The table lists the density and volume per atom of 15 crystals that contain tin, calculated with rev-vdW-DF2 in VASP. Unlike the other columns, the mean atomic mass is not calculated but taken from the formula.

```
crystal            density (g/cm³)  volume per atom (Å³)  mean atomic mass (u)
CdSnIBr3 (Cm)                4.974                  33.3                   100
Sn4Te7Se (P3m1)              6.462                  31.0                   121
ReMoSn2S8 (Pmm2)             5.182                  20.7                    65
Ge4SnSeS4 (R3m)              4.715                  21.7                    62
MgGe2SnSe5 (P3m1)            5.324                  23.7                    76
SiSnP2 (R3m)                 3.378                  25.6                    52
Pt2SnSe4S2 (C2)              7.142                  23.0                    99
GeSn2C2 (Imm2)               6.274                  17.7                    67
Ti2SnS6 (P-31m)              3.695                  20.3                    45
Mo3SnTe7Se (P3m1)            7.412                  25.7                   115
CaCuSnO3 (P4mm)              5.008                  14.9                    45
WSnSe4 (Pmn2_1)              6.968                  24.6                   103
Sn2PI (Pmc2_1)               5.261                  31.2                    99
PtReSnS6 (P3m1)              6.466                  19.8                    77
NbSn4Se2S8 (P3m1)            4.759                  22.8                    65
```

A higher mean atomic mass mostly goes with a larger volume per atom in this table. PtReSnS6 goes against this tendency. Its mean atomic mass is higher than that of SiSnP2 (77 u against 52 u), yet its volume per atom, 19.8 Å³, is smaller than the 25.6 Å³ of SiSnP2. For the volume per atom, the extremes are CdSnIBr3 at 33.3 Å³ and CaCuSnO3 at 14.9 Å³.